This table brings together the formation energy and mean nearest-neighbour distance of 18 crystals that contain tin. The numbers come from calculations with PBEsol in VASP. One column, the mean atomic mass, is simply worked out from the formula rather than calculated.

```
crystal              formation energy (eV/atom)  mean nearest-neighbour distance (Å)  mean atomic mass (u)
SiSn2C3 (Cmc2_1)                          0.427                                1.983                 50.26
Si3Sn4Pb9 (P3m1)                          0.346                                2.796                151.49
SiGeSnPb (Pm)                             0.253                                2.561                106.66
InAgSn2 (P-6m2)                           0.045                                2.883                115.03
In2CuSn3 (P6_3/mmc)                       0.034                                2.814                108.22
Au6HgSn (R-3m)                            0.006                                2.842                187.64
SnTe2 (I-42d)                            −0.040                                2.780                124.64
Ge3SnTe4 (Cmmm)                          −0.129                                2.965                105.88
SnSb2Te2Se2 (R-3m)                       −0.140                                2.955                110.77
Ni3Cu2PdSn2 (Pn-3m)                      −0.206                                2.598                 80.88
CoNiAu2Sn4 (C2/m)                        −0.237                                2.592                123.30
Ge4SnSe4S (C2/m)                         −0.267                                2.734                 75.72
GeSnPb2Se4 (P4/mmm)                      −0.393                                2.978                115.20
MoSn3S8 (R-3m)                           −0.409                                2.485                 59.05
Sn2Pb3Se5 (C2/m)                         −0.500                                2.999                125.39
Si6Ge3Sn3N16 (P1)                        −0.580                                1.772                 34.52
Rb2Sn2Pb2O7 (P-3)                        −1.473                                2.142                 71.90
SnPbO3 (R3c)                             −1.500                                2.157                 74.78
```

- The largest mean nearest-neighbour distance belongs to Sn2Pb3Se5 and the smallest mean nearest-neighbour distance to Si6Ge3Sn3N16, with 2.999 Å and 1.772 Å respectively.
- Sorting the table by mean atomic mass shows that the mean nearest-neighbour distance mostly increases along with it, in the sense that a higher mean atomic mass tends to go with a larger mean nearest-neighbour distance.
- Not every crystal fits, though. SnTe2 has a mean atomic mass of 124.64 u against 105.88 u for Ge3SnTe4, but its mean nearest-neighbour distance, at 2.780 Å, is smaller than the 2.965 Å of Ge3SnTe4.
- Close in mean atomic mass (75.72 u and 74.78 u), Ge4SnSe4S and SnPbO3 still end up well apart in mean nearest-neighbour distance (2.734 Å and 2.157 Å).